Using GPAW 26.7.0 at the HSE06@PBE level, I obtained the minimum direct gaps for 12 crystals that contain selenium, as tabulated below. For the crystal structures, I relied on a prior relaxation performed with r2SCAN. I list the mean atomic mass for reference. It follows from the chemical formula rather than from the calculations.

| crystal | structure | mean atomic mass (u) | minimum direct gap (eV) |
|---|---|---|---|
| CaSeO4 | I4_1/a | 30.5 | 5.70 |
| LaTa2AlSe8 | C2 | 96.6 | 1.30 |
| NaAgSe | I4/mmm | 69.9 | 2.93 |
| AlInTl2Se4 | I-42m | 108.3 | 1.15 |
| Mg2SeS | P4/mmm | 39.9 | 3.24 |
| SnSeS | I2_12_12_1 | 76.6 | 2.46 |
| Pb5SeS4 | C2/m | 124.3 | 0.81 |
| Ge4Sn4Te7Se | Cm | 108.6 | 0.61 |
| Pb4TeSe2S | C2/m | 143.3 | 0.85 |
| Zn8Se3S5 | P3m1 | 57.5 | 2.50 |
| Ge6Te3Se2S | C2/m | 84.0 | 0.55 |
| Cd3Te2Se | P3m1 | 111.9 | 0.92 |

As a rule, though not without exceptions, the crystals with a larger minimum direct gap are those whose mean atomic mass is lower. Compare Cd3Te2Se and Ge6Te3Se2S. The minimum direct gap of Cd3Te2Se is larger (0.92 eV against 0.55 eV), but its mean atomic mass is higher (111.9 u against 84.0 u), contrary to the tendency.

Pb4TeSe2S is a further exception: its minimum direct gap is larger than that of Ge4Sn4Te7Se (0.85 eV against 0.61 eV), yet its mean atomic mass is higher than that of Ge4Sn4Te7Se (143.3 u against 108.6 u). The minimum direct gap ranges from 0.55 eV for Ge6Te3Se2S to 5.70 eV for CaSeO4.